Below are calculated mean nearest-neighbour distance, band gap and density for 10 crystals of space group Cmcm that contain magnesium. The method throughout is r2SCAN, and the code is the unnamed code.

```
crystal   mean nearest-neighbour distance (Å)  band gap (eV)  density (g/cm³)
MgZnAg                                 2.6169           0.00            6.149
SrMgO2                                 2.1167           4.38            4.285
MgZn3Ag2                               2.6278           0.00            7.493
MgAl2Cu                                2.5210           0.00            3.630
NaMgF3                                 2.0430           7.91            3.177
MgZr2O5                                2.0265           4.92            4.415
MgAu2P                                 2.5915           0.00           10.062
MgSeO4                                 1.7029           4.03            3.830
Li2Mg                                  2.9495           0.00            1.021
MgTi2O5                                1.8859           3.26            3.659
```

There is a rough trend in the table: a larger band gap mostly comes with a smaller mean nearest-neighbour distance. Take NaMgF3 (band gap 7.91 eV, mean nearest-neighbour distance 2.0430 Å) and MgSeO4 (band gap 4.03 eV, mean nearest-neighbour distance 1.7029 Å). The first has the larger band gap, but its mean nearest-neighbour distance is larger, which goes against the trend. For the 4 entries that contain oxygen, the mean band gap comes to 4.15 eV. For all other entries it is 1.32 eV.